Calculated maximum gap near the Fermi level and distance to the site's neighbours for cadmium-doped crystals

The table below lists maximum gap near the Fermi level and distance to the site's neighbours for 12 cadmium-doped crystals, all calculated with PBE in the unnamed plane-wave code.

| crystal | crystal structure | defect | max. gap near the Fermi level (eV) | mean distance to neighbours (Å) |
|---|---|---|---|---|
| Ga4In2SeS5 | – | Cd-doped, sheet, cell of 36 atoms | 1.2 | 2.63 |
| InGaZnO4 | R3m | Cd-doped, cell of 49 atoms | 1.0 | 2.20 |
| AlGaGeO5 | Pc | Cd-doped, cell of 32 atoms | 2.4 | 2.23 |
| NaLaO2 | I4_1/amd | Cd-doped, cell of 32 atoms | 1.8 | 2.52 |
| Ga2MoO6 | P4_2/mnm | Cd-doped, cell of 36 atoms | 0.9 | 2.24 |
| NaMnO2 | P2/c | Cd-doped, cell of 32 atoms | 0.8 | 2.37 |
| Y3In2N5 | R-3m | Cd-doped, cell of 30 atoms | 1.6 | 2.48 |
| CsCaCl3 | Cmmm | Cd-doped, −1.5% biaxial strain in the (110) plane, cell of 30 atoms | 4.3 | 2.66 |
| AuPS4 | I-4 | Cd-doped, cell of 24 atoms | 1.3 | 2.57 |
| AlN | zinc blende | Cd-doped, cell of 54 atoms | 2.8 | 2.16 |
| AlAgSe2 | I2_12_12_1 | Cd-doped, −1.5% biaxial strain in the (100) plane, cell of 32 atoms | 1.0 | 2.74 |
| Sc4In3N7 | C2/m | Cd-doped, cell of 28 atoms | 1.4 | 2.41 |

Of all crystals in the table, Cd-doped AlAgSe2 has the largest distance to the site's neighbours (2.74 Å) and Cd-doped AlN the smallest distance to the site's neighbours (2.16 Å). There is no obvious pattern linking distance to the site's neighbours to maximum gap near the Fermi level among these crystals. Mean distance to the site's neighbours: 2.31 Å for the 5 crystals that contain oxygen, 2.52 Å for all others.